The table below lists the effective electron mass and minimum direct gap of 6 crystals that contain barium, calculated with LAK in VASP. Before these calculations, all structures had already been relaxed with LDA. The mean atomic mass in the table was taken from the formula, not calculated.

| crystal | structure | electron mass (mₑ) | minimum direct gap (eV) | mean atomic mass (u) |
|---|---|---|---|---|
| BaSrZr2O6 | Pmm2 | 0.61 | 4.3 | 50.34 |
| Ba2ZrHfO6 | P4/mmm | 0.49 | 4.3 | 64.04 |
| Ba2ZrTiO6 | P4/mmm | 0.65 | 3.1 | 50.97 |
| Ba2ZrSnO6 | P4/mmm | 0.40 | 5.1 | 58.06 |
| Ba2ZrPbO6 | P4/mmm | 0.31 | 2.8 | 66.91 |
| BaSrHf2O6 | P4/mmm | 0.48 | 4.8 | 67.79 |

On the whole, the mean atomic mass tended to be lower where the effective electron mass was larger. Comparing Ba2ZrHfO6 with Ba2ZrSnO6 gave an exception. Ba2ZrHfO6 had a larger effective electron mass, 0.49 mₑ against 0.40 mₑ, and still a mean atomic mass that was higher, 64.04 u against 58.06 u.